The table below lists the change in volume per atom and density of states near the Fermi level of 10 point defects in crystals that contain zirconium, calculated with LDA in VASP.

| crystal | crystal structure | defect | change in volume (%) | DOS within 0.4 eV of the Fermi level (states/eV per atom) |
|---|---|---|---|---|
| Zr3Hf | P6_3/mmc | 16.7% Na | 0.523 | 1.104 |
| ZrHf3N4 | Imm2 | 6.67% Bi | 2.024 | 0.244 |
| ZrHfAl | Ima2 | 12.5% W | -2.004 | 0.900 |
| ZrCo2 | cubic Laves | Sc-doped, cell of 24 atoms | -0.387 | 1.183 |
| ZrHfTiN3 | P3m1 | 16.7% F | 10.226 | 0.445 |
| Zr2Hf5N7 | Immm | 7.14% O | 0.068 | 0.300 |
| Zr2NbC2N | P-3m1 | W-doped, cell of 24 atoms | -0.898 | 0.272 |
| ZrPtSi2 | Pmn2_1 | 6.25% As | 0.847 | 0.359 |
| Zr | P6/mmm | 11.1% Ti | -2.692 | 1.087 |
| Zr5Hf3N8 | P-6m2 | 16.7% Ti | -1.035 | 0.258 |

Sorting by density of states near the Fermi level does not bring the change in volume per atom into any recognisable order. ZrHfTiN3 with 16.7% F tops the table for change in volume per atom with 10.226 %, while Zr with 11.1% Ti comes last with -2.692 %.